### Crystals of four elements: Debye temperature, refractive index and formation energy

Listed here are 11 crystals of four elements with their Debye temperature, refractive index and formation energy, as calculated with PBEsol in VASP.

| crystal | elastic Debye temperature (K) | long-wavelength refractive index | formation energy (eV/atom) |
|---|---|---|---|
| Rb2KNaS6 (Cm) | 208.79 | 2.105 | -0.79 |
| Hf2SiGeO8 (P2/m) | 608.52 | 2.119 | -2.85 |
| Nb2GaInO8 (P2) | 498.17 | 2.323 | -2.38 |
| Sr2PtSeO6 (C2/m) | 302.62 | 2.023 | -1.65 |
| Mg4TeSeS2 (P3m1) | 252.78 | 2.185 | -1.18 |
| TaNbAg2O6 (R-3) | 424.80 | 2.780 | -1.99 |
| CsRbSnCl6 (F-43m) | 148.74 | 1.723 | -1.57 |
| AlGa4AsP4 (Imm2) | 421.16 | 3.258 | -0.41 |
| CuSeCN (R3m) | 253.32 | 2.240 | 0.29 |
| LiSnBO4 (I-4) | 458.14 | 1.855 | -2.07 |
| YTaGe2O8 (I-4m2) | 533.02 | 2.125 | -2.49 |

Of the crystals listed, Hf2SiGeO8 has the highest Debye temperature, 608.52 K, and CsRbSnCl6 the lowest, 148.74 K. I see a general tendency for the Debye temperature to be lower in crystals whose formation energy is higher. The tendency does not hold for AlGa4AsP4 and CsRbSnCl6: with -0.41 eV/atom the formation energy of AlGa4AsP4 is higher than the -1.57 eV/atom of CsRbSnCl6, while the Debye temperature of AlGa4AsP4, 421.16 K, is higher than that of CsRbSnCl6, 148.74 K. I compared the 6 crystals that contain oxygen with the remainder. Their mean Debye temperature is 470.88 K, that of the others 256.96 K.